For each of 6 films that contain germanium, the file records the ionisation energy, minimum direct gap and electron affinity as calculated with PBE+rVV10L using VASP 6.6.1. Geometry relaxation was done separately with PBEsol, and the resulting structures were used as they stood.

<table>
<tr><th>crystal</th><th>crystal structure</th><th>film</th><th>ionisation energy (eV)</th><th>minimum direct gap (eV)</th><th>electron affinity (eV)</th></tr>
<tr><td>SiGe3Sn2(100)</td><td>Imm2</td><td>8.3 Å, H-capped</td><td>4.4</td><td>0.44</td><td>3.961</td></tr>
<tr><td>GeO2(0001)</td><td>P3_221</td><td>19.0 Å</td><td>8.3</td><td>3.52</td><td>4.976</td></tr>
<tr><td>ZrGeO4(001)</td><td>I4_1/a</td><td>10.5 Å</td><td>7.5</td><td>3.89</td><td>3.690</td></tr>
<tr><td>Ge2Sb2Te5(010)</td><td>Cm</td><td>6.0 Å</td><td>4.3</td><td>0.53</td><td>3.809</td></tr>
<tr><td>MgGeO3(0001)</td><td>R-3</td><td>13.8 Å</td><td>5.8</td><td>3.88</td><td>2.059</td></tr>
<tr><td>BeGeAs2(11-20)</td><td>R3m</td><td>7.6 Å</td><td>5.0</td><td>0.66</td><td>4.742</td></tr>
</table>

As a rule, though not without exception, a larger minimum direct gap is accompanied by a higher ionisation energy in this set. The trend does not hold for ZrGeO4(001) and GeO2(0001). Although ZrGeO4(001) has the larger minimum direct gap of the two (3.89 eV versus 3.52 eV), its ionisation energy of 7.5 eV is lower than that of GeO2(0001) (8.3 eV). Splitting the table, the 3 crystals that contain oxygen average 3.76 eV in minimum direct gap, and the remainder 0.54 eV.